This table gathers calculated minimum optical phonon frequency, maximum zone-centre phonon frequency without LO shift and lattice parameter c for 9 crystals of space group R3m that contain tellurium. The calculations were done in SIESTA with PBEsol+D3.

```
crystal,min. optical phonon at Γ (cm⁻¹),"max. phonon at Γ, no LO shift (cm⁻¹)",c (Å)
BiSbTe3,49.13,161.78,29.5483
InBiTeSe2,55.37,177.03,27.2413
BiSbTeSe2,59.05,186.55,27.9033
ZnCdTe2,34.89,188.53,21.7810
InSbTeSe2,61.42,191.72,26.9356
GaSbTeSe2,62.75,204.50,26.8653
In2TeSe,36.74,220.83,25.1542
CdHgTeS,14.46,287.87,21.2775
Al2TeSe,54.47,459.24,24.9436
```

Crystals with a larger lattice parameter c mostly have a lower maximum zone-centre phonon frequency without LO shift. Not every pair fits. GaSbTeSe2 has a lattice parameter c of 26.8653 Å and ZnCdTe2 one of 21.7810 Å, so the lattice parameter c of GaSbTeSe2 is larger, but the maximum zone-centre phonon frequency without LO shift of GaSbTeSe2 is higher: 204.50 cm⁻¹, compared with 188.53 cm⁻¹ for ZnCdTe2. If we split the table, the 3 crystals that contain bismuth come to a mean lattice parameter c of 28.2310 Å, compared with 24.4929 Å for the others. A similar lattice parameter c does not mean a similar maximum zone-centre phonon frequency without LO shift: In2TeSe has 25.1542 Å and Al2TeSe has 24.9436 Å, but their maximum zone-centre phonon frequencies without LO shift are 220.83 cm⁻¹ and 459.24 cm⁻¹. BiSbTe3 has the largest lattice parameter c here, 29.5483 Å, while CdHgTeS has the smallest lattice parameter c, 21.2775 Å.

These calculations say nothing about whether every crystal here can be synthesised. Some of them are known only from calculations.